Table of effective hole mass, volume per atom, minimum direct gap and effective electron mass for crystals that contain oxygen

The table lists the effective hole mass, volume per atom, minimum direct gap and effective electron mass of 14 crystals that contain oxygen. All values were calculated with PBE in VASP 6.6.1.

| crystal | structure | hole mass (mₑ) | volume per atom (Å³) | minimum direct gap (eV) | electron mass (mₑ) |
|---|---|---|---|---|---|
| MgZn3O4 | R3m | 0.578 | 12.34 | 1.0 | 0.2 |
| Ca2MgZn2O5 | R3m | 0.982 | 14.51 | 1.5 | 0.3 |
| Ca2ZnCdO4 | Pm | 1.352 | 16.13 | 1.6 | 0.3 |
| Ba4NaSb3O | I4/mcm | 0.686 | 35.98 | 0.9 | 0.5 |
| CsNb2BiO7 | P4/mmm | 1.131 | 16.05 | 2.1 | 0.5 |
| Mg8ZnCdO10 | R-3m | 1.511 | 10.04 | 2.2 | 0.6 |
| BaLaInO4 | I4mm | 0.953 | 16.47 | 3.4 | 0.7 |
| Ba2TaBiO6 | Fm-3m | 0.368 | 16.40 | 2.7 | 0.7 |
| HfSi3O8 | Cmmm | 1.711 | 9.19 | 3.4 | 0.7 |
| Li16Ta2N8O | R-3 | 2.829 | 9.74 | 3.5 | 0.8 |
| KZr2BiO6 | Amm2 | 1.851 | 14.83 | 3.9 | 1.1 |
| Zr2GeO6 | P-3m1 | 1.013 | 10.63 | 2.2 | 1.1 |
| VAlSn2O8 | I-4 | 4.808 | 10.65 | 1.5 | 2.1 |
| MgZrB2O6 | R-3 | 2.250 | 10.16 | 4.3 | 2.6 |

MgZrB2O6 has the largest minimum direct gap in the table, 4.3 eV. The smallest minimum direct gap belongs to Ba4NaSb3O, at 0.9 eV. As a rule here, the effective electron mass is larger in crystals whose minimum direct gap is larger. Not every crystal fits. BaLaInO4 has the larger minimum direct gap (3.4 eV, against 1.5 eV for VAlSn2O8) but the smaller effective electron mass (0.7 mₑ, against 2.1 mₑ). Crystals that contain zirconium, 3 in all, average 3.5 eV in minimum direct gap, against 2.2 eV for the rest.

Calculated volumes from PBE are usually somewhat larger than measured, so the densities are somewhat too low.